The table below lists change in volume per atom and distance to the site's neighbours for 14 sulfur-doped crystals that contain phosphorus, calculated with PET-OMat-S+D3(BJ) in UPET 0.3.1.

| crystal | crystal structure | defect | change in volume (%) | mean distance to neighbours (Å) |
|---|---|---|---|---|
| In4AsP3 | Amm2 | S-doped, cell of 32 atoms | -0.40 | 2.64 |
| Al5GaAs3P3 | P3m1 | S-doped, cell of 36 atoms | -0.19 | 2.45 |
| In3SbP2 | P3m1 | S-doped, cell of 24 atoms | -2.12 | 2.65 |
| Ga3Sb2P | P3m1 | S-doped, cell of 36 atoms | 0.84 | 2.56 |
| SiPBr | Ima2 | S-doped, cell of 30 atoms | -1.61 | 2.16 |
| AlIn5Sb2P4 | P3m1 | S-doped, cell of 36 atoms | -1.38 | 2.60 |
| TaNbP2 | Imm2 | S-doped, cell of 36 atoms | -0.19 | 2.52 |
| BaCa2AsP | P4mm | S-doped, cell of 30 atoms | -0.30 | 2.81 |
| In3SbAsP | Pm | S-doped, cell of 24 atoms | -0.16 | 2.67 |
| In6SbAs2P3 | P3m1 | S-doped, cell of 36 atoms | 0.00 | 2.66 |
| Cd2Si2As3P | C2 | S-doped, cell of 32 atoms | 0.39 | 2.51 |
| Al6SbAsP4 | Cm | S-doped, cell of 36 atoms | -0.22 | 2.44 |
| Al2PN | P3m1 | S-doped, cell of 36 atoms | 3.61 | 2.40 |
| GaBP2 | P3m1 | S-doped, +0.5% biaxial strain in the (0001) plane, cell of 36 atoms | -0.16 | 2.35 |

The change in volume per atom ranges from -2.12 % for S-doped In3SbP2 to 3.61 % for S-doped Al2PN. In this table the distance to the site's neighbours and the change in volume per atom show no clear relation.